### Transverse speed of sound, longitudinal speed of sound and density in a set of crystals of space group C2/m that contain palladium

Below you'll find transverse speed of sound, longitudinal speed of sound and density of 19 crystals of space group C2/m that contain palladium, as calculated with MACE-MPA-0 in MACE 0.3.16.

\begin{tabular}{lrrr}
\hline
crystal & transverse speed of sound (km/s) & longitudinal speed of sound (km/s) & density (g/cm³) \\
\hline
CaHfPd4P4 & 1.7 & 4.16 & 7.8 \\
AgAu3Pd4 & 1.7 & 3.73 & 14.0 \\
Pd2Pt3 & 1.8 & 4.10 & 17.1 \\
Pd4SiGe & 2.0 & 4.45 & 9.6 \\
Pd2W3Si4 & 2.1 & 5.17 & 11.4 \\
Fe2PdPt & 2.4 & 4.81 & 12.1 \\
Ni3Pd2 & 2.5 & 5.11 & 10.1 \\
Fe4NiPd2Pt & 2.6 & 5.07 & 10.7 \\
Pd2RhIr & 2.7 & 5.13 & 14.4 \\
Pd3PtSi8 & 2.8 & 5.84 & 6.3 \\
PdPt3Si8 & 2.8 & 5.61 & 7.8 \\
Co3Pd2 & 2.8 & 5.38 & 10.0 \\
Co5Pd2 & 2.9 & 5.45 & 9.7 \\
Ni3Pd & 2.9 & 5.58 & 9.7 \\
Co2NiPdSi8 & 2.9 & 6.63 & 5.1 \\
Ni12Pd2Pt & 2.9 & 5.63 & 10.2 \\
Ni5Pd & 3.0 & 5.76 & 9.4 \\
Co3Pd & 3.1 & 5.63 & 9.6 \\
Co4Pd & 3.1 & 5.70 & 9.5 \\
\hline
\end{tabular}

Crystals with a higher longitudinal speed of sound mostly have a lower density, though not in every case. Against the tendency, Ni12Pd2Pt and CaHfPd4P4 stand the other way round in density: Ni12Pd2Pt has the higher longitudinal speed of sound (5.63 km/s vs. 4.16 km/s), but a density of 10.2 g/cm³, which is higher than 7.8 g/cm³. Another case that goes against the trend is Pd2W3Si4 versus Pd4SiGe. Pd2W3Si4 has the higher longitudinal speed of sound (5.17 km/s against 4.45 km/s), yet its density of 11.4 g/cm³ is higher than the 9.6 g/cm³ of Pd4SiGe. Splitting the table, the 5 crystals that contain silicon average 8.0 g/cm³ in density, and the others 11.0 g/cm³. Pd2Pt3 has the highest density here (17.1 g/cm³), and Co2NiPdSi8 the lowest (5.1 g/cm³). The longitudinal speed of sound of CaHfPd4P4 (4.16 km/s) is close to that of Pd2Pt3 (4.10 km/s). Their density, however, is 7.8 g/cm³ and 17.1 g/cm³ respectively.